Results for crystals of two elements: formation energy, maximum zone-centre phonon frequency without LO shift and mean nearest-neighbour distance

This table collects calculated formation energy, maximum zone-centre phonon frequency without LO shift and mean nearest-neighbour distance for 11 crystals of two elements, obtained with SevenNet-0 in SevenNet.

\begin{tabular}{lrrrr}
\hline
crystal & structure & formation energy (eV/atom) & max. phonon at Γ, no LO shift (cm⁻¹) & mean nearest-neighbour distance (Å) \\
\hline
ZrO2 & I4\_1/amd & -3.3581 & 582.6 & 2.0993 \\
Pt3B & Pnma & -0.1496 & 504.8 & 2.1281 \\
Ti2N & CdI2 type & -1.3672 & 437.4 & 2.0833 \\
TiAl3 & I4/mmm & -0.3989 & 286.6 & 2.7123 \\
V3Cr5 & P4/mmm & -0.1237 & 282.8 & 2.4736 \\
Ni3Cu5 & P2/m & 0.0278 & 256.6 & 2.5006 \\
Cu7Ir & P-6m2 & 0.2419 & 247.9 & 2.3867 \\
Cr3Fe4 & C2/m & -0.0336 & 234.3 & 2.4231 \\
In6Ni & P4/mmm & -0.0472 & 147.3 & 2.8476 \\
Ta2Co & antifluorite & 0.0966 & 144.2 & 2.5571 \\
IrSi & CsCl type & -0.3981 & 36.2 & 2.5931 \\
\hline
\end{tabular}

As a tendency, mean nearest-neighbour distance and maximum zone-centre phonon frequency without LO shift move in opposite directions across these crystals. TiAl3 has a larger mean nearest-neighbour distance than Cr3Fe4 (2.7123 Å against 2.4231 Å), yet its maximum zone-centre phonon frequency without LO shift is higher: 286.6 cm⁻¹ against 234.3 cm⁻¹.